## Computed density of states near the Fermi level and Fermi velocity for crystals of space group F-43m

We calculated the density of states near the Fermi level and Fermi velocity of 9 crystals of space group F-43m with LAK in VASP 6.6.1. The table collects the results. All crystal structures were relaxed beforehand with PBEsol. Unlike the other columns, the mean atomic mass follows directly from the formula.

<table>
<tr><th>crystal</th><th>mean atomic mass (u)</th><th>DOS within 0.2 eV of the Fermi level (states/eV per atom)</th><th>mean Fermi velocity (×10⁵ m/s)</th></tr>
<tr><td>MgZnAgPb</td><td>101.2</td><td>0.4</td><td>11.0</td></tr>
<tr><td>CoCuAgSn</td><td>87.3</td><td>0.3</td><td>8.5</td></tr>
<tr><td>CuAgAuSn</td><td>121.8</td><td>0.2</td><td>12.0</td></tr>
<tr><td>NiCuAgSn</td><td>87.2</td><td>0.4</td><td>9.2</td></tr>
<tr><td>InNiPd2</td><td>96.6</td><td>0.5</td><td>5.7</td></tr>
<tr><td>MgZnAgSn</td><td>79.1</td><td>0.4</td><td>10.9</td></tr>
<tr><td>TaRuWMo</td><td>140.5</td><td>0.6</td><td>4.3</td></tr>
<tr><td>CuAgPtSn</td><td>121.3</td><td>0.3</td><td>11.3</td></tr>
<tr><td>CuAgPdSn</td><td>99.1</td><td>0.3</td><td>11.7</td></tr>
</table>

CuAgAuSn has the highest Fermi velocity in the table (12.0 ×10⁵ m/s), and TaRuWMo has the lowest Fermi velocity (4.3 ×10⁵ m/s). The crystals with a higher density of states near the Fermi level mostly have a lower Fermi velocity. One exception is MgZnAgPb, whose density of states near the Fermi level (0.4 states/eV per atom) is higher than that of CoCuAgSn (0.3 states/eV per atom) while its Fermi velocity (11.0 ×10⁵ m/s) is higher than that of CoCuAgSn (8.5 ×10⁵ m/s).